Results for crystals of space group R-3m: mean nearest-neighbour distance, formation energy and density

The table gives mean nearest-neighbour distance, formation energy and density of 10 crystals of space group R-3m. These are calculated values, obtained with MACE-MPA-0 in MACE 0.3.16.

```
crystal     mean nearest-neighbour distance (Å)  formation energy (eV/atom)  density (g/cm³)
Li7AgO4                                    1.86                       -1.45             2.26
GaCuO2                                     1.91                       -1.47             5.98
Ba2Ga2HgO6                                 2.02                       -1.85             5.96
Y4Ti3SnO14                                 2.05                       -3.29             5.16
Zr2HfTiO8                                  2.16                       -3.36             6.88
Zn2PBr                                     2.60                       -0.29             5.07
Al3Pt                                      2.66                       -0.40             7.16
Au3Pd3Sn2                                  2.79                       -0.27            12.98
CdPbS2                                     2.82                       -0.52             6.74
ZnPb3Te4                                   3.15                       -0.35             7.71
```

The mean nearest-neighbour distance of ZnPb3Te4 is the largest in the set (3.15 Å). The mean nearest-neighbour distance of Li7AgO4 is the smallest (1.86 Å). In most cases, a higher density goes with a larger mean nearest-neighbour distance.

The trend fails for GaCuO2 and Zn2PBr. Of the two, GaCuO2 has the higher density, at 5.98 g/cm³ against 5.07 g/cm³. Yet its mean nearest-neighbour distance of 1.91 Å is smaller than the 2.60 Å of Zn2PBr. The same kind of exception occurs for Al3Pt and CdPbS2. Al3Pt has the higher density, 7.16 g/cm³ compared with 6.74 g/cm³. Its mean nearest-neighbour distance, however, is smaller, 2.66 Å compared with 2.82 Å. The calculations say nothing about whether all these crystals can be made. Some exist only on paper.